### Effective hole mass and minimum direct gap of crystals that contain aluminium

For 7 crystals that contain aluminium, the table gives the effective hole mass and minimum direct gap as calculated with MS2 in GPAW 26.7.0. Before these calculations, the crystal structures are relaxed with r2SCAN. The calculations do not produce the mean atomic mass, which follows from the chemical formula.

```
crystal	structure	hole mass (mₑ)	minimum direct gap (eV)	mean atomic mass (u)
LuAlGa2S6	R3	0.960	1.56	53.4
LuAlGa2Se6	R3	0.766	0.74	81.5
Ga3AlN4	Cm	0.507	2.57	36.5
AlB2SbP2	P3m1	0.314	1.20	38.7
Al2SbP	P3m1	0.294	0.85	51.7
AlGa3P4	Cm	0.271	2.23	45.0
AlIn2As3	Pm	0.121	0.67	80.2
```

In most cases, the crystal with the larger minimum direct gap has the lower mean atomic mass. Compared with AlB2SbP2, LuAlGa2S6 has a larger minimum direct gap (1.56 eV against 1.20 eV) but a higher mean atomic mass (53.4 u against 38.7 u), contrary to the trend.